# Calculated mean nearest-neighbour distance and density for crystals that contain zirconium

For 17 crystals that contain zirconium I give here the mean nearest-neighbour distance and density. The values come from my own calculations with LDA, run in SIESTA 5.4.2. Of the quantities listed, only the mean atomic mass is not a calculated value, because it is given by the formula.

| crystal | mean atomic mass (u) | mean nearest-neighbour distance (Å) | density (g/cm³) |
|---|---|---|---|
| ZrTeSe (P3m1) | 99 | 2.74 | 6.270 |
| ZrHf3N4 (Pm-3m) | 85 | 2.24 | 12.616 |
| ZrTiAg (P4/nmm) | 82 | 2.80 | 7.621 |
| ZrHfSe2S2 (Pm) | 82 | 2.55 | 6.220 |
| ZrPbN2 (R-3m) | 82 | 2.34 | 9.451 |
| ZrHf2Pb3O9 (P4/mmm) | 81 | 2.21 | 9.781 |
| Zr2InN (P6_3/mmc) | 78 | 2.45 | 7.713 |
| ZrTaAlC (P-6m2) | 78 | 2.36 | 8.565 |
| ZrWSeS3 (P3m1) | 75 | 2.49 | 6.407 |
| ZrS2 (CdI2 type) | 52 | 2.53 | 4.149 |
| ZrWO5 (Pm) | 51 | 1.89 | 6.433 |
| Sr2ZrRuO6 (P4/mbm) | 46 | 2.10 | 6.237 |
| ZrHfGe2O8 (I-4) | 45 | 1.84 | 7.417 |
| ZrTiN2Cl2 (Pmm2) | 40 | 2.19 | 3.833 |
| Zr3SiO8 (Amm2) | 36 | 1.91 | 5.723 |
| ZrTi3V2N6 (Pmm2) | 35 | 2.07 | 6.231 |
| ZrSi3C4 (P3m1) | 28 | 1.92 | 3.993 |

The largest mean nearest-neighbour distance in the table belongs to ZrTiAg (2.80 Å), the smallest to ZrHfGe2O8 (1.84 Å). I see a general tendency for the mean nearest-neighbour distance to be larger in crystals whose mean atomic mass is higher. The mean nearest-neighbour distance of ZrHf3N4 is smaller than that of ZrS2 (2.24 Å against 2.53 Å), even though ZrHf3N4 has the higher mean atomic mass (85 u against 52 u). ZrPbN2 and ZrWSeS3 depart from the tendency as well. Although ZrPbN2 has the higher mean atomic mass of the two (82 u versus 75 u), its mean nearest-neighbour distance (2.34 Å) is smaller than that of ZrWSeS3 (2.49 Å). Compare ZrTiAg and ZrHf2Pb3O9: similar mean atomic mass, 82 u and 81 u, but distinctly different mean nearest-neighbour distance, 2.80 Å and 2.21 Å.

With LDA, volumes tend to come out slightly smaller than measured ones, which makes the densities slightly too high.